# Calculated reflectance at 589 nm, bulk modulus and shear modulus for crystals of three elements

The table below lists 13 crystals of three elements with their reflectance at 589 nm, bulk modulus and shear modulus. All values were calculated with PBEsol in GPAW.

```
crystal	reflectance at 589 nm (%)	bulk modulus (GPa)	shear modulus (GPa)
GeSiO3 (cubic perovskite)	23.6	240.02	141.2
SrSiO3 (cubic perovskite)	11.6	224.62	159.9
HfGeO3 (cubic perovskite)	29.6	182.20	78.0
GeSnO3 (cubic perovskite)	26.3	171.39	78.0
Li2AlRh (F-43m)	68.8	86.11	39.3
CuInS2 (P-4m2)	26.7	76.90	26.1
CdGeP2 (I-42d)	43.9	74.89	37.3
AgGaS2 (I-42d)	27.4	73.87	21.2
NaCdF3 (cubic perovskite)	4.0	64.48	18.2
CsCdF3 (cubic perovskite)	6.4	64.08	26.6
AlAgSe2 (I-42d)	26.3	62.34	17.9
Ge4Te3Se (Pm)	69.9	44.66	32.6
Ba3As2S8 (P-3m1)	23.2	37.03	17.4
```

Of all crystals here, NaCdF3 comes out with the lowest reflectance at 589 nm, 4.0 %. At the other end is Ge4Te3Se, with 69.9 %. If you sort the crystals by shear modulus, the reflectance at 589 nm does not rise or fall in any clear pattern.